Listed: 6 zinc-doped crystals that contain sulfur, with their substitution energy and maximum gap near the Fermi level from PBE calculations in Quantum ESPRESSO.

<table>
<tr><th>crystal</th><th>crystal structure</th><th>defect</th><th>substitution energy (eV)</th><th>max. gap near the Fermi level (eV)</th></tr>
<tr><td>ScAl2GaS6</td><td>R3</td><td>Zn-doped, cell of 30 atoms</td><td>2.40</td><td>1.5</td></tr>
<tr><td>LiAuS</td><td>Fddd</td><td>Zn-doped, cell of 24 atoms</td><td>2.82</td><td>1.5</td></tr>
<tr><td>GaCuSeS</td><td>I2_12_12_1</td><td>Zn-doped, cell of 32 atoms</td><td>0.22</td><td>0.4</td></tr>
<tr><td>AlCuS2</td><td>I-42d</td><td>Zn-doped, cell of 32 atoms</td><td>1.26</td><td>1.4</td></tr>
<tr><td>InAgS2</td><td>I-42d</td><td>Zn-doped, cell of 32 atoms</td><td>-0.33</td><td>0.3</td></tr>
<tr><td>Sc2CdS4</td><td>I-4</td><td>Zn-doped, cell of 35 atoms</td><td>4.15</td><td>2.4</td></tr>
</table>

Crystals with a higher substitution energy mostly have a larger maximum gap near the Fermi level as well. Substitution energy: maximum 4.15 eV (Zn-doped Sc2CdS4), minimum -0.33 eV (Zn-doped InAgS2). Each defect is neutral, and any atom added or removed is exchanged with its pure element.